The values in the table were not taken from experiment but calculated with r2SCAN in the unnamed code: they gave the density and band gap of 8 crystals of space group Cm.

```
crystal  density (g/cm³)  band gap (eV)
PtS2                 7.1           1.28
Ga2O3                5.9           3.03
Ga3BAs4              5.3           0.67
Al3BSb4              4.5           0.36
AlGa3P4              3.7           1.90
YAl7N8               3.6           3.78
ScAl3N4              3.3           4.25
MgO                  3.0           4.09
```

Crystals with a larger band gap mostly had a lower density, though the tendency was not strict. Comparing PtS2 with Al3BSb4 gave a counterexample. The band gap of PtS2, 1.28 eV, was larger than that of Al3BSb4, 0.36 eV, whereas its density, 7.1 g/cm³, was higher than the 4.5 g/cm³ found for Al3BSb4. The highest density in the table belonged to PtS2, at 7.1 g/cm³, while MgO had the lowest density, at 3.0 g/cm³.